# Computed net spin moment per atom, surface energy and mean nearest-neighbour distance for films that contain chromium

Calculations with PBEsol in GPAW were carried out for 12 films that contain chromium. The resulting net spin moment per atom, surface energy and mean nearest-neighbour distance are summarized in the table.

```
crystal         crystal structure    film  net moment per atom (μB)  surface energy (J/m²)  mean nearest-neighbour distance (Å)
CrCdTeS(11-20)               P3m1   3.8 Å                      1.00                    0.2                                2.529
CrCdTe2(010)                  R3m   4.5 Å                      1.00                    0.3                                2.675
KCrS2(11-20)                 R-3m   3.6 Å                      0.75                    0.4                                2.491
CrSn2(0001)                P6_222  12.4 Å                      0.97                    0.6                                2.814
CrCuS2(11-20)                 R3m   6.9 Å                      0.75                    0.8                                2.233
CrFeTe2(10-10)              P-3m1  10.4 Å                      1.02                    0.8                                2.570
NaCrS2(11-20)               P-3m1   7.0 Å                      0.75                    0.9                                2.404
HfTiCrN3(010)                Imm2   8.6 Å                      0.38                    1.3                                2.074
HfTaCrN3(010)                Imm2   6.5 Å                      0.39                    1.4                                2.092
VCr2O6(001)              P4_2/mnm  12.8 Å                      0.56                    1.6                                1.837
CrCo2Si(110)              Heusler   5.9 Å                      0.55                    2.4                                2.351
Cr2AlB2(100)                 Cmmm   5.8 Å                      0.42                    3.7                                2.000
```

The net spin moment per atom is largest for CrFeTe2(10-10) (1.02 μB) and smallest for HfTiCrN3(010) (0.38 μB). In most cases, the mean nearest-neighbour distance is larger where the net spin moment per atom is larger. Counter to the trend, VCr2O6(001) shows a mean nearest-neighbour distance of 1.837 Å, which is smaller than the 2.092 Å found for HfTaCrN3(010), even though VCr2O6(001) has the larger net spin moment per atom (0.56 μB against 0.39 μB). Nearly matching net spin moments per atom (0.56 μB and 0.55 μB) are found for VCr2O6(001) and CrCo2Si(110), yet their mean nearest-neighbour distances of 1.837 Å and 2.351 Å are clearly distinct. Averaged over the 3 crystals that contain tellurium, the net spin moment per atom is 1.01 μB. For the other crystals, the average is 0.61 μB.